Listed here are 16 crystals of two elements together with their density and mean nearest-neighbour distance, each obtained from an r2SCAN+SOC calculation in the unnamed plane-wave code.

```
crystal              density (g/cm³)  mean nearest-neighbour distance (Å)
In2O3 (R3m)                     6.87                                 2.12
Cu3Sn (Pmmn)                    9.16                                 2.61
VGe2 (I4/mmm)                   7.50                                 2.64
InTe (I4/mcm)                   6.04                                 3.03
GaAs (zinc blende)              5.28                                 2.45
Ti3Pd (Pm-3n)                   6.49                                 2.59
TaBe2 (cubic Laves)             9.61                                 2.43
Mg2Pt (I4/mcm)                  7.21                                 2.71
SnO2 (Pbca)                     6.61                                 2.04
HfAg (P4/nmm)                  12.34                                 2.88
LaGa2 (P6/mmm)                  6.44                                 2.77
Th2Ge (I4/mcm)                 10.63                                 3.12
InAu (NiAs type)               11.69                                 2.82
Si3As4 (P6_3/m)                 3.68                                 2.37
TaN (NiAs type)                15.29                                 2.21
ZrZn2 (cubic Laves)             7.45                                 2.75
```

The density ranges from 3.68 g/cm³ for Si3As4 to 15.29 g/cm³ for TaN. Within this table there is no discernible connection between the mean nearest-neighbour distance and the density.